Here are 9 films that contain nickel with their net spin moment per atom, surface energy and mean nearest-neighbour distance. Every value was computed with PBEsol, and the runs were done in VASP 6.6.1.

| crystal | crystal structure | film | net moment per atom (μB) | surface energy (J/m²) | mean nearest-neighbour distance (Å) |
|---|---|---|---|---|---|
| Fe3Ni(010) | Cmmm | 5.8 Å | 2.155 | 2.617 | 2.4040 |
| ZnFeNi2(110) | Pmmm | 8.1 Å | 0.892 | 1.960 | 2.4116 |
| Fe3NiP2(100) | Pmn2_1 | 7.0 Å | 0.821 | 2.407 | 2.2104 |
| Ni2Cu3(100) | C2/m | 3.6 Å | 0.185 | 2.218 | 2.3779 |
| CoNi2Cu2(110) | I4/mmm | 7.0 Å | 0.571 | 2.377 | 2.4056 |
| CoNi2(100) | C2/m | 12.0 Å | 1.004 | 2.497 | 2.4176 |
| CoNiCu(100) | Imm2 | 6.1 Å | 0.818 | 2.472 | 2.3681 |
| Co3Ni2Ru(110) | Pmmm | 8.1 Å | 1.037 | 2.448 | 2.4150 |
| NiCu2(100) | Immm | 3.7 Å | 0.155 | 2.191 | 2.3866 |

The net spin moment per atom and the surface energy follow each other fairly well. A larger net spin moment per atom usually means a higher surface energy. Compare ZnFeNi2(110) with CoNi2Cu2(110): the net spin moment per atom is larger for ZnFeNi2(110) (0.892 μB against 0.571 μB), while the surface energy is lower (1.960 J/m² against 2.377 J/m²). The mean net spin moment per atom is 0.432 μB among the 4 crystals that contain copper and 1.182 μB among the rest.